## The mean nearest-neighbour distance, density and formation energy of crystals that contain titanium

In this table you will find 11 crystals that contain titanium. I computed their mean nearest-neighbour distance, density and formation energy with LDA, running VASP. The mean atomic mass in the table is not a result of the calculations. It follows directly from the formula. As a rule, LDA underestimates volumes a little, so the densities it gives are a little high.

| crystal | structure | mean nearest-neighbour distance (Å) | density (g/cm³) | formation energy (eV/atom) | mean atomic mass (u) |
|---|---|---|---|---|---|
| TiMn2SnO6 | R3 | 1.975 | 5.818 | -2.1564 | 37.2 |
| Ti2GaP3 | P-6m2 | 2.461 | 4.668 | -0.7318 | 43.1 |
| Ba2LaTi3O9 | P-3m1 | 2.120 | 6.416 | -3.6068 | 46.7 |
| ScTi6Mo | P-6m2 | 2.812 | 5.409 | 0.0886 | 53.5 |
| HfTiCN | P3m1 | 2.172 | 9.925 | -1.3862 | 63.1 |
| Ti3TaCo12 | R-3m | 2.467 | 9.915 | -0.3598 | 64.5 |
| ZrTiPb2O6 | Pmm2 | 2.026 | 8.169 | -2.7455 | 64.9 |
| ZrTiPb2O6 | P4/mmm | 2.124 | 8.364 | -2.7088 | 64.9 |
| Ti2Ta2P3N | I4/mmm | 2.258 | 8.272 | -0.8981 | 70.6 |
| TiMo7 | C2/m | 2.677 | 9.937 | -0.1114 | 89.9 |
| MgTiPt2 | P4/mmm | 2.708 | 12.900 | -0.9339 | 115.6 |

If I compare two crystals from the table, the one with the higher density more often than not has the higher mean atomic mass. I would point to HfTiCN and Ti2Ta2P3N as a case that goes against this. Although HfTiCN has the higher density (9.925 g/cm³, compared with 8.272 g/cm³), its mean atomic mass (63.1 u) is lower than that of Ti2Ta2P3N (70.6 u). For Ti2Ta2P3N the mean atomic mass is larger than for HfTiCN, yet the density is lower. I attribute this to the larger volume per atom of Ti2Ta2P3N: 14.166 Å³, compared with 10.556 Å³.